Calculated effective electron mass and band gap of crystals that contain bismuth

For 14 crystals that contain bismuth, the effective electron mass and band gap were calculated with PBEsol in CP2K. The values are given below.

| crystal | electron mass (mₑ) | band gap (eV) |
|---|---|---|
| Rb2TlBiCl6 (Fm-3m) | 0.26 | 1.7 |
| K2CuBiBr6 (Fm-3m) | 0.26 | 0.4 |
| BaSrBi4O12 (P2/m) | 0.38 | 1.5 |
| KHf2BiO6 (I-42m) | 0.40 | 2.0 |
| KLaTaBiO6 (P4mm) | 0.44 | 1.6 |
| ScBiSO2 (Cmcm) | 0.52 | 1.4 |
| VFeBi (half-Heusler) | 0.54 | 0.3 |
| Ca2BiSbO6 (C2/m) | 0.56 | 2.1 |
| Sr2NbBiO6 (I4/m) | 0.56 | 2.1 |
| Ga2InBiO6 (R3) | 0.56 | 1.8 |
| NbBiO4 (P-4m2) | 0.68 | 0.4 |
| ScBi3S2O4 (Amm2) | 0.76 | 1.5 |
| KPb2BiO6 (I-42m) | 0.99 | 0.7 |
| Ba2TaBiO6 (Amm2) | 1.64 | 0.6 |

In this set, the band gap and the effective electron mass appear unrelated. With PBEsol, calculated band gaps usually come out smaller than measured values.